Calculated band gap and effective electron mass of crystals that contain zinc

For this report, the band gap and effective electron mass of 7 crystals that contain zinc were calculated with r2SCAN+rVV10 using VASP, and the results are collected in the following table. These calculations start from crystal structures which had been relaxed with PBE beforehand. Unlike the other columns, the mean atomic mass was not calculated but taken from the formula of each crystal.

\begin{tabular}{lrrrr}
\hline
crystal & structure & band gap (eV) & mean atomic mass (u) & electron mass (mₑ) \\
\hline
ZnCO3 & R-3c & 4.166 & 25 & 0.7 \\
ZnBe10CdO12 & P1 & 3.779 & 19 & 0.6 \\
ZnSnO2 & R3m & 0.531 & 54 & 0.4 \\
MgZnO2 & Cm & 2.184 & 30 & 0.3 \\
ZnPbS2 & R-3m & 0.438 & 84 & 0.2 \\
Zn3CdTe3S & Pmm2 & 0.929 & 90 & 0.1 \\
ZnCd2Te2Se & P3m1 & 0.824 & 104 & 0.1 \\
\hline
\end{tabular}

The mean atomic mass and the band gap appear to be inversely linked, since a higher mean atomic mass generally comes with a smaller band gap in this set. When Zn3CdTe3S and ZnSnO2 are compared, the tendency is reversed: Zn3CdTe3S has the higher mean atomic mass, 90 u against 54 u, yet its band gap is larger, 0.929 eV against 0.531 eV. The two ends of the range of band gap are ZnCO3, with the largest band gap of 4.166 eV, and ZnPbS2, with the smallest band gap of 0.438 eV. If the table is split into the 4 crystals that contain oxygen and the others, the mean band gap is 2.665 eV for the first group and 0.730 eV for the second.